Calculations with PET-OMat-S in UPET gave the density, minimum optical phonon frequency and maximum zone-centre phonon frequency without LO shift of the 16 crystals that contain silicon in this table. The mean atomic mass follows directly from the formula and is not a calculated value.

```
crystal             mean atomic mass (u)  density (g/cm³)  min. optical phonon at Γ (cm⁻¹)  max. phonon at Γ, no LO shift (cm⁻¹)
Hf2SiGeTe8 (Pmmm)                 123.21             6.42                            −97.8                                255.75
Pt4Si3Ge (Cm)                     117.15            12.39                            −30.7                                394.85
Hf2V2SiGe (P4mm)                   93.26             9.48                            102.9                                363.59
YRh2ReSi2 (Cmmm)                   89.52             9.04                             68.8                                436.90
TaNbSi2 (P4/mmm)                   82.51             7.96                            −76.1                                359.13
Sr3SiSe (P3m1)                     73.98             3.46                             41.0                                254.93
CoPt2Si6 (P-3m1)                   68.62             7.55                             36.3                                384.30
Co3PtSi3Ge (R3)                    66.10             9.00                             90.7                                378.64
Zr5TaSi2C4 (P-3m1)                 61.77             6.92                             55.7                                621.22
HfNb2Si6 (C222)                    59.20             6.46                            108.8                                381.51
V2NiPtSi4 (Pm)                     58.50             6.96                            120.2                                424.69
NiIrRuSi6 (Imm2)                   57.83             6.50                             91.7                                377.13
HfTiSi4 (Amm2)                     56.45             6.08                            141.8                                433.34
Co3IrSi8 (C2/m)                    49.47             6.03                             86.8                                374.60
ZrHfSi4N6 (P3m1)                   38.84             6.06                           −157.1                                856.82
SiO2 (P6_422)                      20.03             2.37                            −27.8                               1166.73
```

The minimum optical phonon frequency gives no clear guide to the mean atomic mass here. The minimum optical phonon frequency ranges from −157.1 cm⁻¹ for ZrHfSi4N6 to 141.8 cm⁻¹ for HfTiSi4. A negative sign on a phonon frequency in the table marks it as imaginary. Such a frequency tells us the structure is unstable in this form.